Table of formation energy, maximum atomic spin moment and volume per atom for crystals of space group Pmmm

The table below gives the formation energy, maximum atomic spin moment and volume per atom of 17 crystals of space group Pmmm, calculated with PBE in Quantum ESPRESSO. The mean atomic mass follows from the formula of each crystal and was not calculated.

```
crystal      mean atomic mass (u)  formation energy (eV/atom)  max. spin moment of an atom (μB)  volume per atom (Å³)
Ti2NbVO8                    30.63                     -2.7345                              1.09                  10.9
Ni3Cu                       59.91                      0.0313                              0.63                  11.1
Mn2CoNi                     56.88                     -0.0264                              2.46                  11.2
CrFeNi2                     56.31                      0.0089                              2.53                  11.3
HfTi2NbO8                   41.26                     -2.9800                              0.17                  11.6
CdCoO2                      50.84                     -0.5928                              2.45                  11.8
MnFe2Ni                     56.33                      0.0522                              2.93                  11.8
MnFe2Ni7Pt2                 80.64                     -0.1706                              3.47                  12.1
Ni2CuIr                     93.29                      0.0471                              0.31                  12.2
MnCdO2                      49.84                     -1.0837                              4.21                  12.5
FeCoNiPt                    92.14                     -0.1543                              2.97                  12.5
MnFeNiPd                    68.97                     -0.0187                              3.49                  13.2
FeNiPdPt                   104.01                     -0.1550                              3.24                  13.7
FeNiPt2                    126.17                     -0.2003                              3.11                  13.7
MnCoPd2                     81.68                     -0.0678                              3.73                  14.1
CoAgRu2                     92.24                      0.4924                              1.19                  14.2
FePt2Re                    158.05                     -0.0699                              2.78                  14.5
```

If we sort the table by volume per atom, FePt2Re comes out on top with 14.5 Å³ and Ti2NbVO8 at the bottom with 10.9 Å³. A larger volume per atom usually goes with a higher mean atomic mass in this table. This is a tendency, and it has exceptions.

A counterexample is MnCdO2, which has a larger volume per atom than Ni3Cu (12.5 Å³ against 11.1 Å³) and still a mean atomic mass that is lower (49.84 u against 59.91 u). The mean volume per atom is 13.7 Å³ for the 3 crystals that contain palladium and 12.2 Å³ for all the others. PBE usually gives volumes slightly larger than measured, and so densities slightly too low.